Table of band gap and mean nearest-neighbour distance for sheets that contain antimony

For each of 8 sheets that contain antimony, the table records the band gap and mean nearest-neighbour distance as calculated with PBE in Quantum ESPRESSO.

```
crystal       band gap (eV)  mean nearest-neighbour distance (Å)
InSbTe2S              0.266                               2.8768
PbSb2Te4              0.756                               3.1099
ScSbTe2Se             0.830                               2.9070
SbAsN2                1.837                               1.9606
In2Sb2Te3Se3          0.365                               2.8325
SbN                   1.790                               2.1069
FeBiSbTe4             0.000                               2.9440
ScSbTe2S              1.111                               2.8221
```

A larger band gap generally goes with a smaller mean nearest-neighbour distance in this table, with some exceptions. One exception is PbSb2Te4: its band gap of 0.756 eV is larger than the 0.266 eV of InSbTe2S, but its mean nearest-neighbour distance, 3.1099 Å, is larger than that of InSbTe2S, 2.8768 Å. A further exception is found in ScSbTe2Se and In2Sb2Te3Se3. Although the band gap of ScSbTe2Se is larger, at 0.830 eV compared with 0.365 eV, its mean nearest-neighbour distance (2.9070 Å) is larger than that of In2Sb2Te3Se3 (2.8325 Å).